I calculated the defect formation energy, maximum shift of a host atom and maximum atomic spin moment of 8 point defects in crystals that contain germanium with PBE in Quantum ESPRESSO 7.5, and the table below lists the results.

| crystal | crystal structure | defect | defect formation energy (eV) | max. shift of a host atom (Å) | max. spin moment of an atom (μB) |
|---|---|---|---|---|---|
| Si3GeSn2N8 | Pm | Si vacancy (site 2 of 3), cell of 27 atoms | 10.69 | 0.28 | 0.59 |
| ZrHfGe2O8 | I-4 | Ge vacancy (site 1 of 2), cell of 23 atoms | 10.52 | 0.20 | 0.65 |
| Si3Ge3N8 | R3 | Si vacancy, cell of 27 atoms | 9.58 | 0.30 | 0.48 |
| Ga4GeO8 | C2/m | Ga vacancy (6-fold site), cell of 25 atoms | 9.40 | 0.33 | 0.56 |
| Ge3N4 | P6_3/m | Ge vacancy, cell of 27 atoms | 8.62 | 0.37 | 0.67 |
| Mg2SiGeN4 | Pc | N vacancy (site 4 of 4), cell of 31 atoms | 3.86 | 0.14 | 0.07 |
| La3CuGeSe7 | P6_3 | Cu-on-Se antisite (site 1 of 3), cell of 24 atoms | 3.00 | 0.49 | 0.08 |
| Mg2TiGeO6 | R3 | F interstitial, cell of 41 atoms | 1.60 | 0.28 | 0.18 |

The Cu-on-Se antisite in La3CuGeSe7 has the largest maximum shift of a host atom in the table, 0.49 Å, and the N vacancy in Mg2SiGeN4 the smallest, 0.14 Å. Knowing the maximum shift of a host atom of a crystal in this table tells me little about its defect formation energy.

These are neutral defects. Any atoms added or removed are exchanged with the pure elements.